**Crystals of space group Cc: band gap and formation energy**

The table below lists the band gap and formation energy of 14 crystals of space group Cc, calculated with PBE in VASP. I added the mean atomic mass for comparison. It comes from the formula, not from the calculations.

| crystal | mean atomic mass (u) | band gap (eV) | formation energy (eV/atom) |
|---|---|---|---|
| Hf3MoN2 | 109.91 | 0.0 | -1.062 |
| Cu2SnTe3 | 104.77 | 0.0 | -0.141 |
| Zn2CdSe3 | 80.01 | 0.9 | -0.672 |
| WMoN2 | 76.95 | 0.0 | -0.323 |
| Nb4AsP3 | 67.43 | 0.0 | -0.939 |
| Lu4NbAlO10 | 61.23 | 3.6 | -3.326 |
| KFeSeS | 51.49 | 0.0 | -0.705 |
| HfSiN2O | 50.12 | 3.8 | -1.858 |
| GeSnO4 | 42.56 | 2.5 | -1.449 |
| Ca2YNbO6 | 35.80 | 3.5 | -3.038 |
| SiGeSnO6 | 35.05 | 2.4 | -1.966 |
| Mg2GeSnO6 | 33.59 | 2.0 | -2.003 |
| Li2GeS3 | 30.45 | 2.4 | -0.902 |
| YMg2VO6 | 28.45 | 2.2 | -2.709 |

The band gap and the formation energy mostly move in opposite directions here: when the band gap is larger, the formation energy tends to be lower. This does not hold for Zn2CdSe3 and Hf3MoN2. Although Zn2CdSe3 has a larger band gap, 0.9 eV against 0.0 eV, its formation energy of -0.672 eV/atom is higher than the -1.062 eV/atom of Hf3MoN2. Taking the 7 crystals that contain oxygen on their own, their band gap averages 2.9 eV, against 0.5 eV for the rest. As a rule, PBE underestimates band gaps compared with measurements.